Results for crystals that contain indium: band gaps

The band gaps shown here for 13 crystals that contain indium come from mBJ calculations run in VASP. All geometries were relaxed with PBEsol first, and the values here were calculated on those. The mean atomic mass isn't a calculated result. It follows directly from the formula.

\begin{tabular}{lrr}
\hline
crystal & band gap (eV) & mean atomic mass (u) \\
\hline
AlInO3 (R32) & 4.3 & 38.0 \\
Sc2GaInO6 (P-6m2) & 4.3 & 37.0 \\
InB2N3 (Cmc2\_1) & 3.6 & 29.7 \\
ScInN2 (R-3m) & 2.8 & 46.9 \\
Al3InP4 (P-43m) & 2.5 & 40.0 \\
Al3Ga5In2N10 (Pm) & 2.4 & 40.0 \\
Al3In3As2P4 (Cm) & 2.2 & 58.3 \\
AlGaIn2N4 (I-4) & 2.0 & 47.8 \\
YSc4In2N7 (Cm) & 1.8 & 42.6 \\
KInH2O2 (Pm) & 1.2 & 31.3 \\
InAlSb2 (R3m) & 1.2 & 96.3 \\
In6SbAsP4 (Cm) & 0.9 & 84.1 \\
GaInAs2 (P3m1) & 0.6 & 83.6 \\
\hline
\end{tabular}

The mean band gap is 1.2 eV across the 3 crystals that contain arsenic, compared with 2.6 eV across the others. There is a general tendency here: the band gap is mostly smaller where the mean atomic mass is higher. Compare ScInN2 with KInH2O2. Although the mean atomic mass of ScInN2 is higher (46.9 u against 31.3 u), its band gap is larger, at 2.8 eV against 1.2 eV. These calculations don't settle whether all of the crystals can be made, and some have so far appeared only on paper.